**Fermi velocity and volume per atom computed for a set of crystals of space group P4/mmm**

We ran AM05 calculations in Quantum ESPRESSO 7.5 on 14 crystals of space group P4/mmm and collected their Fermi velocity and volume per atom in the table below.

\begin{tabular}{lrr}
\hline
crystal & mean Fermi velocity (×10⁵ m/s) & volume per atom (Å³) \\
\hline
Hg2TeSe & 7.13 & 25.3 \\
LiInSe & 7.25 & 24.9 \\
HgPbSeS & 6.08 & 24.5 \\
CdPbSeS & 6.65 & 24.3 \\
NbWMo2 & 7.37 & 15.8 \\
TiNbRu2 & 3.58 & 14.7 \\
LiInO & 7.39 & 13.4 \\
IrRuSi2 & 3.56 & 12.7 \\
TiNiSi2 & 4.16 & 12.4 \\
Fe2CoPd & 3.65 & 12.1 \\
NiRuSi2 & 4.78 & 11.6 \\
ZrNbCN & 7.91 & 11.4 \\
CoRuSi2 & 3.91 & 11.3 \\
HfTiN2 & 7.72 & 10.5 \\
\hline
\end{tabular}

As far as this table goes, the Fermi velocity and the volume per atom are not related in any obvious way. LiInSe and NbWMo2 have nearly the same Fermi velocity, 7.25 ×10⁵ m/s and 7.37 ×10⁵ m/s, but clearly different values of the volume per atom, 24.9 Å³ and 15.8 Å³.